# Overview of crystals of space group R3 with calculated minimum direct gaps

The values in this table come from PBEsol calculations in GPAW 26.7.0 and cover the minimum direct gaps of 15 crystals of space group R3. The crystal structures come from a prior relaxation with PBE. We take the mean atomic mass from the formula, not from the calculations.

```
crystal    mean atomic mass (u)  minimum direct gap (eV)
ScGaBi2O6                  62.9                      3.1
ScAlBi2O6                  58.6                      2.9
LuGaIn2O6                  57.0                      2.0
ScBBi2O6                   57.0                      3.4
Ag6MoSiO8                  56.2                      0.9
GaIn3O6                    51.0                      1.2
Si3Sn                      50.7                      0.3
ZrFe2PbO6                  50.6                      0.9
NaLiTa2O6                  48.8                      3.3
Al2InP3                    43.6                      1.7
LiNbWO6                    42.2                      2.8
LiNb2AgO6                  39.7                      2.5
Si3Ge                      39.2                      0.6
YSc2AlO6                   30.2                      4.4
TiBe2GeO6                  23.5                      3.1
```

Sorting by minimum direct gap leaves the mean atomic mass without a recognizable pattern. The minimum direct gap ranges from 0.3 eV for Si3Sn to 4.4 eV for YSc2AlO6.